The table lists minimum direct gaps for 14 crystals that contain scandium, calculated with revPBE in SIESTA. Geometries come from an earlier relaxation with PBE. Mean atomic mass comes from the formula alone, not from the calculations.

| crystal | structure | mean atomic mass (u) | minimum direct gap (eV) |
|---|---|---|---|
| ScAl3O6 | R3 | 22 | 5.22 |
| Sc2AlN3 | C2/m | 26 | 1.01 |
| Sc2AlN3 | Immm | 26 | 1.65 |
| Sc2Al3GaN6 | P4mm | 27 | 0.77 |
| Sc6AlInN8 | P2/m | 33 | 0.62 |
| Sc2Zn2O5 | P6_3/mmc | 33 | 2.72 |
| Sc2GaN3 | C2/m | 34 | 1.12 |
| Sc7InN8 | R-3m | 34 | 1.16 |
| Sc4InN5 | I4/mmm | 36 | 0.27 |
| Sc2InN3 | C2/m | 41 | 1.20 |
| Sc2AlIn2N5 | R3m | 42 | 2.10 |
| Sc2GaIn2N5 | R3m | 46 | 1.66 |
| LaSc2In2N5 | R3m | 53 | 1.30 |
| Ba2ScTaO6 | P4/mmm | 60 | 1.30 |

Knowing the mean atomic mass of a crystal here says little about its minimum direct gap.